# Comparison of densities of states near the Fermi level across crystals of three elements

For 14 crystals of three elements, the densities of states near the Fermi level were calculated with PBE, using GPAW 26.7.0, and the results are collected in the following table. Prior to these calculations, each crystal structure was relaxed with PBEsol. The mean atomic mass is included for reference. It is fixed by the formula and does not come from the calculations.

| crystal | structure | mean atomic mass (u) | DOS within 0.2 eV of the Fermi level (states/eV per atom) |
|---|---|---|---|
| Au2SnSe3 | Imm2 | 124.9 | 0.230 |
| TaMo3N4 | P-6m2 | 65.6 | 0.331 |
| ScNbSn4 | F222 | 102.1 | 0.406 |
| Co3Ni3W2 | Amm2 | 90.1 | 0.786 |
| V4C3N | Pm-3m | 31.7 | 0.585 |
| ScAl2P3 | P-6m2 | 32.0 | 0.186 |
| NaNiSe2 | C2/c | 59.9 | 0.665 |
| GaInP2 | Pmmn | 61.6 | 0.476 |
| Ti3Ta3Al2 | R32 | 92.6 | 1.389 |
| GaNi2Sb | Pmn2_1 | 77.2 | 0.314 |
| NiPt2Os | P4/mmm | 159.8 | 1.271 |
| BaRh2As2 | I4/mmm | 98.6 | 0.639 |
| NiPtGe2 | Pmc2_1 | 99.8 | 0.262 |
| SrZn2As2 | P4/nmm | 73.6 | 0.255 |

When the mean atomic mass is compared with the density of states near the Fermi level, no consistent pattern is found for these crystals. The density of states near the Fermi level ranges from 0.186 states/eV per atom for ScAl2P3 to 1.389 states/eV per atom for Ti3Ta3Al2.